# Crystals of four elements and their calculated density, elastic constant C44 and shear modulus

Calculations with PET-MAD-S 1.6+D3(BJ), carried out in UPET 0.3.1, provide the density, elastic constant C44 and shear modulus of the 14 crystals of four elements listed in the table below.

| crystal | density (g/cm³) | C44 (GPa) | shear modulus (GPa) |
|---|---|---|---|
| ScAlGaN3 (I4mm) | 5.29 | 197.9 | 167 |
| Si4GePbN8 (F-43m) | 6.34 | 226.2 | 157 |
| Ba2Hf2N3F3 (P-4m2) | 7.91 | 60.8 | 74 |
| Ti2Pt2SiGe (P-4m2) | 9.60 | 85.6 | 70 |
| Al2BAsP2 (I-4m2) | 3.13 | 72.7 | 60 |
| Be3CdSeS3 (P3m1) | 3.78 | 32.7 | 42 |
| BaLiTeF (P4/nmm) | 4.99 | 31.3 | 26 |
| TiSn2Se2S4 (P3m1) | 4.66 | 10.8 | 23 |
| ZrHf2Se3S3 (P3m1) | 6.03 | 9.4 | 23 |
| Mg2Cd4TeS5 (P3m1) | 4.25 | 14.4 | 16 |
| MgScSe2I (I-4m2) | 4.05 | 13.3 | 15 |
| Cd3Hg2Se2S3 (R3m) | 6.19 | 11.6 | 13 |
| Rb4TiPtCl12 (P-3m1) | 3.50 | 3.4 | 8 |
| ZnCdAsBr (R3m) | 4.93 | 5.5 | 6 |

The elastic constant C44 and the shear modulus tend to increase together: crystals with a higher elastic constant C44 mostly show a higher shear modulus. MgScSe2I departs from this tendency: its elastic constant C44 is higher than that of ZrHf2Se3S3 (13.3 GPa against 9.4 GPa), yet its shear modulus is lower (15 GPa against 23 GPa). The highest shear modulus in the table belongs to ScAlGaN3, at 167 GPa, while the lowest is that of ZnCdAsBr, at 6 GPa. Separating the 3 crystals that contain nitrogen from the remainder gives mean values of the shear modulus of 133 GPa and 27 GPa, respectively.